# Data brief: minimum direct gaps of crystals that contain sulfur

The table lists the minimum direct gaps of 14 crystals that contain sulfur, calculated with r2SCAN in VASP. The calculations used structures relaxed beforehand with PBE. No calculation was needed for the mean atomic mass, which followed from the formula.

| crystal | mean atomic mass (u) | minimum direct gap (eV) |
|---|---|---|
| Ga4Te3S (Cmmm) | 86.7 | 0.26 |
| Pb3Se2S (P-3m1) | 135.3 | 0.74 |
| ZnCd5SeS5 (P3m1) | 72.2 | 1.16 |
| Zn4CdSe4S (R3m) | 72.2 | 1.24 |
| TiBi2S6 (Fdd2) | 73.1 | 1.36 |
| FeS2 (Pnnm) | 40.0 | 1.67 |
| NaLi4Tl3S4 (P-43m) | 66.0 | 1.69 |
| Bi2SO2 (I4/mmm) | 96.4 | 1.89 |
| Zn3Se2S (Imm2) | 64.4 | 1.91 |
| Zn4SnS5 (R3m) | 54.1 | 1.92 |
| Ca2Zn2SeS3 (P3m1) | 48.3 | 2.02 |
| Zn6SeS5 (P3m1) | 52.6 | 2.03 |
| ZnS (wurtzite) | 48.7 | 2.63 |
| CaMgS2 (R-3m) | 32.1 | 4.22 |

In general, the mean atomic mass was lower where the minimum direct gap was larger. Against this, Zn4SnS5 had a larger minimum direct gap than FeS2 (1.92 eV and 1.67 eV), while its mean atomic mass was higher (54.1 u and 40.0 u). With an almost equal minimum direct gap, at 1.89 eV and 1.92 eV, Bi2SO2 and Zn4SnS5 still differed in the mean atomic mass, at 96.4 u and 54.1 u. The minimum direct gap was largest for CaMgS2, with 4.22 eV, and smallest for Ga4Te3S, with 0.26 eV.